Calculated with revTPSS in VASP 6.6.1, the formation energy and mean nearest-neighbour distance of 9 crystals of three elements are collected in the table below.

```
crystal   structure  formation energy (eV/atom)  mean nearest-neighbour distance (Å)
Ga3InSb4      P-43m                       -0.07                                2.688
Mg2TeS           Cm                       -1.15                                2.555
Sc2CdS4      spinel                       -1.61                                2.547
GaInAs2        P3m1                       -0.20                                2.510
YInN2         P-3m1                       -0.81                                2.388
PdPtS2       I4_122                       -0.24                                2.322
ZrHf3N4       Pm-3m                       -1.86                                2.265
Mg3CdO4       Pm-3m                       -2.23                                2.209
TiGe2O6        C222                       -2.05                                1.751
```

At -0.07 eV/atom, the formation energy of Ga3InSb4 is the highest in the set. That of Mg3CdO4, -2.23 eV/atom, is the lowest. Taken over the whole table, a larger mean nearest-neighbour distance is mostly found together with a higher formation energy. The tendency does not hold for PdPtS2 and Sc2CdS4. Of the two, PdPtS2 has the higher formation energy (-0.24 eV/atom against -1.61 eV/atom), while its mean nearest-neighbour distance is smaller: 2.322 Å against 2.547 Å. Of the entries, 3 contain indium, and their mean formation energy is -0.36 eV/atom, compared with -1.52 eV/atom for the remaining crystals.